# A table of chlorine-doped crystals with their maximum gap near the Fermi level and substitution energy

In this exercise we look at 12 chlorine-doped crystals. For each one, the maximum gap near the Fermi level and substitution energy were calculated with PBEsol, using VASP 6.6.1.

| crystal | crystal structure | defect | max. gap near the Fermi level (eV) | substitution energy (eV) |
|---|---|---|---|---|
| Si2SnO6 | C2 | Cl-doped, cell of 36 atoms | 2.53 | 4.468 |
| SiSn3O8 | Cmmm | Cl-doped, cell of 24 atoms | 0.71 | 3.977 |
| SnSiO4 | P2_1 | Cl-doped, cell of 24 atoms | 2.71 | 3.814 |
| MoS2 | – | Cl-doped, sheet, cell of 36 atoms | 1.66 | 1.290 |
| Zn2TeSe | P-4m2 | Cl-doped, cell of 32 atoms | 0.87 | 1.123 |
| ZrSO | P2_13 | Cl-doped, cell of 24 atoms | 2.39 | 0.634 |
| Mg2MnSe3 | Immm | Cl-doped, cell of 36 atoms | 0.88 | 0.355 |
| CdGeP2 | I-42d | Cl-doped, cell of 32 atoms | 0.59 | 0.207 |
| MnSe | R-3m | Cl-doped, cell of 28 atoms | 0.53 | 0.144 |
| Cd4Hg2SeS5 | Cm | Cl-doped, cell of 36 atoms | 0.26 | 0.135 |
| Zn3CdTeS3 | P3m1 | Cl-doped, cell of 32 atoms | 0.64 | 0.071 |
| InSb3Te6 | – | Cl-doped, sheet, cell of 20 atoms | 0.29 | -0.624 |

Now compare maximum gap near the Fermi level with substitution energy. On the whole, the crystals with a larger maximum gap near the Fermi level are also the ones whose substitution energy is higher. Compare Cl-doped ZrSO and Cl-doped SiSn3O8. Cl-doped ZrSO has the larger maximum gap near the Fermi level, 2.39 eV against 0.71 eV. But its substitution energy, 0.634 eV, is lower than the 3.977 eV of Cl-doped SiSn3O8. The mean substitution energy is 4.086 eV for the 3 crystals that contain silicon and 0.371 eV for those that do not.